Table of density, formation energy and lattice parameter a for crystals of space group Cmmm that contain antimony

For 7 crystals of space group Cmmm that contain antimony, the density, formation energy and lattice parameter a given here were calculated with PBEsol, using SIESTA. The column for mean atomic mass needs no calculation, since it follows from the chemical formula.

```
crystal    density (g/cm³)  formation energy (eV/atom)  mean atomic mass (u)  a (Å)
ScSbO4                 5.3                       -2.33                  38.5   6.61
NbSbO4                 5.7                       -2.09                  46.4   7.07
TaSbO5                 4.8                       -1.75                  54.7   7.52
BiSbSeO2               8.1                       -0.99                  88.3   5.45
AlSbSe2O2              5.4                       -0.98                  56.4   6.12
BaSb2                  5.9                       -0.70                 127.0   4.85
Cu2SnSb                8.2                        0.28                  91.9   6.35
```

Crystals with a higher mean atomic mass mostly have a smaller lattice parameter a. Not every pair follows the pattern. For TaSbO5 and ScSbO4, the mean atomic masses are 54.7 u and 38.5 u, so TaSbO5 has the higher mean atomic mass, yet the lattice parameters a are 7.52 Å and 6.61 Å, and the lattice parameter a of TaSbO5 is the larger one. At 7.52 Å, the lattice parameter a of TaSbO5 is the largest listed here. The smallest value, 4.85 Å, is that of BaSb2.